## Volume per atom and density of crystals of two elements

For 8 crystals of two elements, the volume per atom and density were calculated with PBE in VASP and are given in the table. Unlike the other columns, the mean atomic mass is not calculated but taken from the formula.

| crystal | volume per atom (Å³) | mean atomic mass (u) | density (g/cm³) |
|---|---|---|---|
| Al2P3 (P-4m2) | 16.84 | 29.4 | 2.90 |
| Sr2Cl3 (P-3m1) | 28.25 | 56.3 | 3.31 |
| Sc3Cu2 (P-3m1) | 20.00 | 52.4 | 4.35 |
| BaB (Amm2) | 25.27 | 74.1 | 4.87 |
| AlAs5 (I4/mmm) | 21.34 | 66.9 | 5.21 |
| ZrB (rock salt) | 14.77 | 51.0 | 5.74 |
| TlSn2 (I4/mmm) | 29.15 | 147.3 | 8.39 |
| CdMo2 (R-3m) | 18.39 | 101.4 | 9.16 |

In general, the volume per atom is larger where the mean atomic mass is higher. CdMo2 and Sr2Cl3 are one exception to this tendency: CdMo2 has the higher mean atomic mass (101.4 u against 56.3 u), yet its volume per atom is smaller (18.39 Å³ against 28.25 Å³). TlSn2 has the largest volume per atom in the set, 29.15 Å³, while ZrB has the smallest volume per atom, 14.77 Å³.